Computed formation energy, bulk modulus and transverse speed of sound for a set of crystals of space group P-43m

The following table contains calculated formation energy, bulk modulus and transverse speed of sound for 13 crystals of space group P-43m. All calculations used PET-OMAD-S and were run in UPET.

| crystal | formation energy (eV/atom) | bulk modulus (GPa) | transverse speed of sound (km/s) |
|---|---|---|---|
| Mg7CdSi4 | −0.12 | 53.4 | 3.83 |
| Ga4PN3 | −0.36 | 141.1 | 3.78 |
| Be4Se3S | −0.88 | 79.4 | 3.72 |
| Ge7C | 0.26 | 81.6 | 2.80 |
| Si4GeSn3 | 0.13 | 61.5 | 2.69 |
| Zn3GaN4 | 0.25 | 149.1 | 2.56 |
| Ga3InAs4 | −0.27 | 59.3 | 2.46 |
| Y3ScPt4Sb4 | −1.22 | 104.6 | 2.31 |
| In4SbAs3 | −0.15 | 51.6 | 2.10 |
| Mg3ZnSe4 | −1.07 | 49.4 | 2.04 |
| Cd3HgS4 | −0.52 | 59.7 | 1.72 |
| Mg4Ag3AuSb4 | −0.29 | 63.6 | 1.56 |
| Mg3Sb2P4 | −0.09 | 53.4 | 1.50 |

The formation energy ranges from −1.22 eV/atom for Y3ScPt4Sb4 to 0.26 eV/atom for Ge7C. The data do not reveal any clear connection between the transverse speed of sound and the formation energy.